**Calculated values of densities across crystals that contain lithium**

For 6 crystals that contain lithium, we report the densities as obtained from calculations with HSE06, run in VASP. The mean atomic mass is included for reference and comes from the formula, not from the calculations.

```
crystal,density (g/cm³),mean atomic mass (u)
LiTlSe2 (P-4m2),5.7,92.3
Li2ClF (P4/mmm),2.2,17.1
LiF (rock salt),2.7,13.0
Li2O (antifluorite),2.1,10.0
LiH (zinc blende),0.7,4.0
LiH (P6_3/mmc),0.7,4.0
```

In general, the mean atomic mass follows the density: where the density is higher, the mean atomic mass is usually higher too. One departure from this trend is LiF: its density of 2.7 g/cm³ is higher than that of Li2ClF (2.2 g/cm³), yet its mean atomic mass, 13.0 u, is lower than the 17.1 u of Li2ClF. Density is the mean atomic mass divided by the volume per atom, so Li2ClF can be less dense than LiF while having heavier atoms, provided those atoms take up enough room. This is the case here, with a volume per atom of 12.9 Å³ for Li2ClF against 8.0 Å³ for LiF.